Below are band gap, surface energy and ionisation energy of 9 films that contain nitrogen, calculated with WC using SIESTA 5.4.2.

```
crystal         crystal structure    film  band gap (eV)  surface energy (J/m²)  ionisation energy (eV)
MgSnN2(11-20)               P-6m2   3.7 Å           0.37                  1.163                    4.65
In2PN(11-20)                 P3m1   5.8 Å           0.65                  0.673                    5.17
MgZn2N2(11-20)              P-3m1   6.6 Å           0.68                  1.768                    4.18
Ta3N5(001)                   Cmcm  10.2 Å           1.12                  1.940                    4.60
Y2Si3N4O3(100)            P-42_1m   7.6 Å           1.39                  2.674                    4.31
AlInSbN(11-20)               P3m1   3.9 Å           1.51                  0.307                    4.99
In3As2N(100)                 Imm2   4.0 Å           1.66                  0.505                    5.25
Si3N4(0001)                P6_3/m   7.3 Å           1.75                  3.004                    5.75
CdCN2(110)                  I-42d   6.9 Å           2.65                  0.291                    6.04
```

The highest ionisation energy in the table belongs to CdCN2(110), at 6.04 eV, and the lowest to MgZn2N2(11-20), at 4.18 eV. Crystals with a higher ionisation energy mostly have a larger band gap as well. The trend does not hold for In2PN(11-20) and Y2Si3N4O3(100). Although the ionisation energy of In2PN(11-20) is higher (5.17 eV versus 4.31 eV), its band gap is smaller (0.65 eV versus 1.39 eV). Another case runs against the tendency. The ionisation energy of MgSnN2(11-20) (4.65 eV) is higher than that of MgZn2N2(11-20) (4.18 eV), whereas the band gap of MgSnN2(11-20) (0.37 eV) is smaller than the band gap of MgZn2N2(11-20) (0.68 eV).